# Results for films with (11-20) faces: mean nearest-neighbour distance and surface energy

Scope: 9 films with (11-20) faces. Quantities: mean nearest-neighbour distance and surface energy. Method: PET-MAD-S 1.6, run in UPET.

```
crystal            crystal structure    film  mean nearest-neighbour distance (Å)  surface energy (J/m²)
MgZrSb2(11-20)                  R-3m   4.0 Å                                2.800                   0.64
Ca2P(11-20)                     R-3m  10.4 Å                                2.756                   0.82
Ga3InSb4(11-20)                  R3m   6.7 Å                                2.665                   0.53
Ga2In2As3P(11-20)                R3m   4.1 Å                                2.422                   0.48
GaCuAsBr(11-20)                  R3m   6.1 Å                                2.368                   0.45
HfMoN2(11-20)                  P-6m2   7.2 Å                                2.079                   1.23
ScInN2(11-20)                   P3m1   3.5 Å                                2.025                   1.45
TaGaC2(11-20)                    R3m   3.4 Å                                1.937                   1.90
WSiC2(11-20)                  P6_3mc   6.2 Å                                1.868                   2.28
```

Most crystals with a higher surface energy show a smaller mean nearest-neighbour distance. One exception is MgZrSb2(11-20) against GaCuAsBr(11-20): MgZrSb2(11-20) has the higher surface energy (0.64 J/m² against 0.45 J/m²), yet its mean nearest-neighbour distance is larger (2.800 Å against 2.368 Å). Likewise, Ca2P(11-20) and Ga2In2As3P(11-20) do not follow the tendency: although the surface energy of Ca2P(11-20) (0.82 J/m²) is higher than that of Ga2In2As3P(11-20) (0.48 J/m²), the mean nearest-neighbour distance of Ca2P(11-20) (2.756 Å) is larger than that of Ga2In2As3P(11-20) (2.422 Å). The surface energy ranges from 0.45 J/m² for GaCuAsBr(11-20) to 2.28 J/m² for WSiC2(11-20).